A survey of outward shift of the neighbours and defect formation energy in point defects in crystals that contain arsenic

Using MACE with MACE-MPA-0, the outward shift of the neighbours and defect formation energy were calculated for 13 point defects in crystals that contain arsenic, and the results are gathered in the table.

```
crystal      crystal structure                                                defect  mean outward shift of neighbours (Å)  defect formation energy (eV)
Al3In3SbAs5                 Cm            Al vacancy (site 2 of 3), cell of 35 atoms                                 -0.26                           1.9
GaInAs2                     Pm            Ga vacancy (site 4 of 4), cell of 31 atoms                                 -0.25                           2.3
AlGa5As2N4                P3m1  As vacancy (next to 3 Al and 1 Ga), cell of 35 atoms                                 -0.24                           0.5
GaAs               zinc blende                          Ga vacancy, cell of 53 atoms                                 -0.24                           1.3
Al5GaAs4P2                  Cm            Al vacancy (site 2 of 3), cell of 35 atoms                                 -0.17                           3.3
ZrAs                 rock salt                          Zr vacancy, cell of 31 atoms                                 -0.14                           1.4
InBSbAs                   P3m1                   As-on-Sb antisite, cell of 36 atoms                                 -0.10                           0.3
W2As3                     C2/m             W vacancy (8-fold site), cell of 29 atoms                                 -0.09                           1.1
Tl3AsSe3                   R3m                          Tl vacancy, cell of 27 atoms                                 -0.05                           0.7
Tl2SnAs2S6                 P-3                          Tl vacancy, cell of 32 atoms                                 -0.05                           1.0
Fe2As                   P4/nmm     As-on-Fe antisite (9-fold site), cell of 24 atoms                                  0.06                           0.8
AlGa2As2P                I-4m2                   As-on-Al antisite, cell of 30 atoms                                  0.06                           1.9
Al2AsP                    R-3m                          Al vacancy, cell of 51 atoms                                  0.13                           1.6
```

At one end of the range sits the Al vacancy in Al2AsP, with an outward shift of the neighbours of 0.13 Å. At the other end is the Al vacancy in Al3In3SbAs5, with -0.26 Å. The outward shift of the neighbours does not follow the defect formation energy in any clear way across this set. The 3 crystals that contain phosphorus have a mean outward shift of the neighbours of 0.01 Å, compared with -0.14 Å for the rest. Here the defects carry no charge, and their energies assume that atoms are exchanged with the pure elements.